The table below lists 11 films that contain gold with their work function and surface energy. All of these values come from PBE calculations run in GPAW with local orbitals.

\begin{tabular}{lrrrr}
\hline
crystal & crystal structure & film & work function (eV) & surface energy (J/m²) \\
\hline
AgAu5(100) & C2/m & 7.2 Å & 4.79 & 0.9 \\
CoAuSe2C2(010) & Pc & 16.9 Å & 4.52 & 0.2 \\
AuPdSn2(11-20) & P-3m1 & 8.5 Å & 4.42 & 0.8 \\
InAu(110) & P4/mmm & 8.0 Å & 4.37 & 0.4 \\
ScGaAu(11-20) & P6\_3mc & 8.9 Å & 4.34 & 1.4 \\
CuAuSn2(11-20) & P-3m1 & 8.6 Å & 4.26 & 0.8 \\
MgAu(110) & CsCl type & 14.0 Å & 4.20 & 1.0 \\
CuAuSnBi(11-20) & P3m1 & 8.9 Å & 4.17 & 0.7 \\
CuAuSn8(010) & C222 & 11.8 Å & 3.96 & 0.4 \\
Mg3Au(0001) & P6\_3/mmc & 12.8 Å & 3.31 & 1.0 \\
Na2Au(100) & I4/mcm & 14.8 Å & 2.51 & 0.5 \\
\hline
\end{tabular}

The surface energy is highest for ScGaAu(11-20) (1.4 J/m²) and lowest for CoAuSe2C2(010) (0.2 J/m²). The work function and the surface energy seem unrelated for these crystals, at least in any way the table makes clear.